None of the numbers in this table were measured. They are the substitution energy, density of states near the Fermi level and distance to the site's neighbours of 10 point defects in crystals that contain silicon, computed with PBEsol in VASP 6.6.1.

| crystal | crystal structure | defect | substitution energy (eV) | DOS within 0.4 eV of the Fermi level (states/eV per atom) | mean distance to neighbours (Å) |
|---|---|---|---|---|---|
| Si5C | P2/m | As-doped, cell of 24 atoms | -1.2 | 0.103 | 1.9984 |
| WSi2 | I4/mmm | Ti-doped, +2% biaxial strain in the (001) plane, cell of 27 atoms | -0.4 | 0.214 | 2.6364 |
| NiSi2 | fluorite | Fe-doped, cell of 24 atoms | -0.8 | 0.227 | 2.2813 |
| Ta5Si3 | P6_3/mcm | Sc-doped, cell of 32 atoms | 0.2 | 0.663 | 2.6465 |
| MoSiC2 | P3m1 | Fe-doped, cell of 32 atoms | 0.4 | 0.394 | 1.8897 |
| ZrCuSiAs | P4/nmm | Ta-doped, cell of 32 atoms | 1.6 | 0.234 | 2.7066 |
| ZrTiMoSi6 | P2 | Y-doped, cell of 36 atoms | 1.7 | 0.321 | 2.7675 |
| ScNbSi4 | I4/mmm | W-doped, cell of 24 atoms | 1.5 | 0.548 | 2.6282 |
| TiTaSi4 | Amm2 | W-doped, cell of 30 atoms | 1.2 | 0.423 | 2.6790 |
| Si7Sn | P3m1 | Al-doped, cell of 32 atoms | -0.2 | 0.084 | 2.4112 |

- No crystal here exceeds Y-doped ZrTiMoSi6 in substitution energy, which reaches 1.7 eV, and none falls below As-doped Si5C, at -1.2 eV.
- The distance to the site's neighbours and the substitution energy are broadly linked, in that crystals with a larger distance to the site's neighbours mostly show a higher substitution energy.
- Compare Ti-doped WSi2 and Fe-doped MoSiC2: the distance to the site's neighbours is larger for Ti-doped WSi2 (2.6364 Å, against 1.8897 Å), while the substitution energy is lower (-0.4 eV, against 0.4 eV).
- A further exception appears with Sc-doped Ta5Si3 and W-doped ScNbSi4. The distance to the site's neighbours of Sc-doped Ta5Si3 is larger, at 2.6465 Å compared with 2.6282 Å for W-doped ScNbSi4, but its substitution energy, 0.2 eV, is lower than that of W-doped ScNbSi4, which is 1.5 eV.
- Sc-doped Ta5Si3 and W-doped ScNbSi4 are a near match in distance to the site's neighbours (2.6465 Å and 2.6282 Å) but not in substitution energy, which is 0.2 eV for Sc-doped Ta5Si3 and 1.5 eV for W-doped ScNbSi4.

Each defect here is neutral, and its energy is defined with respect to the pure elements, with which atoms are exchanged.